A table of crystals that contain silver and their Fermi velocity and density of states near the Fermi level

For a first look at crystals that contain silver, the table shows the Fermi velocity and density of states near the Fermi level of 6 of them, as calculated with vdW-DF-C09 in SIESTA. Before these calculations, the crystal structures had been relaxed with a different method, PBE. The mean atomic mass is worked out from the formula, not from the calculations.

| crystal | structure | mean atomic mass (u) | mean Fermi velocity (×10⁵ m/s) | DOS within 0.2 eV of the Fermi level (states/eV per atom) |
|---|---|---|---|---|
| GaAgTeSe | P4/mmm | 96.04 | 7.88 | 0.441 |
| LuInAg2 | Heusler | 126.38 | 7.72 | 0.360 |
| AlNiAgPt | P4mm | 97.16 | 5.20 | 0.455 |
| AlAgPtIr | P4mm | 130.54 | 4.70 | 0.661 |
| AlCoAgPt | P4mm | 97.22 | 2.67 | 0.950 |
| Ti3Ag | Cu3Au type | 62.87 | 1.63 | 1.838 |

There is a tendency here: a higher Fermi velocity usually goes along with a lower density of states near the Fermi level. Here is one case that does not fit: the Fermi velocity is 7.88 ×10⁵ m/s for GaAgTeSe and 7.72 ×10⁵ m/s for LuInAg2, while the density of states near the Fermi level is 0.441 states/eV per atom for GaAgTeSe and 0.360 states/eV per atom for LuInAg2, so GaAgTeSe has the higher density of states near the Fermi level of the two. The Fermi velocity runs from 1.63 ×10⁵ m/s for Ti3Ag up to 7.88 ×10⁵ m/s for GaAgTeSe. Keep in mind that calculations like these don't tell us whether all of these crystals can actually be made. Some of them exist only on paper.